# Oxygen vacancies: outward shift of the neighbours and gap between filled and empty levels

The outward shift of the neighbours and gap between filled and empty levels below are computed values. We got them with LDA in the unnamed plane-wave code, for 8 oxygen vacancies.

```
crystal     crystal structure                                                                                defect  mean outward shift of neighbours (Å)  gap between filled and empty levels (eV)
K2TaNbO6               P4/mmm                                            O vacancy (next to 2 Nb), cell of 29 atoms                                 0.166                                      0.00
AlInO3                    R3c                                                           O vacancy, cell of 39 atoms                                -0.025                                      1.72
La2O3                    C2/m  O vacancy (4-fold site), −2.4% biaxial strain in the (10-10) plane, cell of 29 atoms                                 0.064                                      0.22
NaInW2O8                   P2                                             O vacancy (site 4 of 4), cell of 23 atoms                                -0.251                                      1.83
YAl3O6                     R3                                             O vacancy (4-fold site), cell of 39 atoms                                -0.051                                      2.25
LiNbO2               P6_3/mmc                                                           O vacancy, cell of 31 atoms                                 0.034                                      1.16
Hf3Ti3N4O6               Amm2                                            O vacancy (next to 4 Ti), cell of 47 atoms                                 0.102                                      0.10
TiO2                 P4_2/mnm                                                           O vacancy, cell of 23 atoms                                 0.328                                      0.00
```

The gap between filled and empty levels and the outward shift of the neighbours mostly pull in opposite directions. The crystals with the larger gap between filled and empty levels tend to have the smaller outward shift of the neighbours. But look at the O vacancy in YAl3O6 and the O vacancy in NaInW2O8. The O vacancy in YAl3O6 has the larger gap between filled and empty levels, 2.25 eV against 1.83 eV. Yet its outward shift of the neighbours is larger: -0.051 Å against -0.251 Å.